Results for crystals of space group Amm2 that contain nitrogen: formation energy and density of states near the Fermi level

The table lists the formation energy and density of states near the Fermi level of 7 crystals of space group Amm2 that contain nitrogen, calculated with r2SCAN in VASP 6.6.1. The column for mean atomic mass is taken from the formula of each crystal rather than calculated.

```
crystal    mean atomic mass (u)  formation energy (eV/atom)  DOS within 0.2 eV of the Fermi level (states/eV per atom)
Ru3CN2                     57.2                       0.621                                                        0.6
Sr4Al2PN                   56.2                      -0.485                                                        0.4
Ta2NbCN2                   82.5                      -1.060                                                        0.2
Hf2TiTaN2                 102.3                      -1.318                                                        0.4
TaNb4N5                    62.3                      -1.377                                                        0.1
Hf2Ta3N5                   97.0                      -1.415                                                        0.5
ZrHf3N2                   109.1                      -1.418                                                        0.4
```

The mean atomic mass and the formation energy tend to move in opposite directions: where the mean atomic mass is higher, the formation energy is usually lower. The tendency does not hold for Ru3CN2 and Sr4Al2PN. With a mean atomic mass of 57.2 u against 56.2 u, Ru3CN2 still has a formation energy of 0.621 eV/atom, which is higher than the -0.485 eV/atom of Sr4Al2PN. Crystals that contain tantalum (4 of them) average -1.292 eV/atom in formation energy, compared with -0.427 eV/atom for the remaining entries.